**Surface energy, electron affinity, minimum direct gap and ionisation energy in a set of films with (110) faces**

We calculated the surface energy, electron affinity, minimum direct gap and ionisation energy of 7 films with (110) faces with r2SCAN in VASP, and the table collects the results.

| crystal | crystal structure | film | surface energy (J/m²) | electron affinity (eV) | minimum direct gap (eV) | ionisation energy (eV) |
|---|---|---|---|---|---|---|
| CsKF2(110) | P4/mmm | 11.4 Å | 0.100 | 0.311 | 5.23 | 5.536 |
| Na3BrCl2(110) | I4/mmm | 5.7 Å | 0.177 | 1.356 | 5.67 | 7.002 |
| ThBaTe4(110) | C2/m | 5.7 Å | 0.421 | 3.984 | 1.43 | 5.354 |
| Ga2SeS(110) | Pmn2_1 | 10.4 Å | 0.516 | 4.059 | 1.75 | 5.813 |
| MgGeP2(110) | I-42d | 4.1 Å | 0.697 | 4.252 | 1.68 | 5.873 |
| SnO2(110) | rutile | 13.5 Å | 1.327 | 6.469 | 1.43 | 7.822 |
| SiO2(110) | C222_1 | 13.1 Å | 1.911 | 4.513 | 2.63 | 7.146 |

Comparing any two crystals, the one with the higher surface energy usually has the larger electron affinity too. For SiO2(110) and SnO2(110), the surface energy is 1.911 J/m² and 1.327 J/m², and the electron affinity is 4.513 eV and 6.469 eV. Here the crystal with the higher surface energy has the smaller electron affinity, against the tendency. SnO2(110) has the largest electron affinity in the table, 6.469 eV, and CsKF2(110) the smallest, 0.311 eV.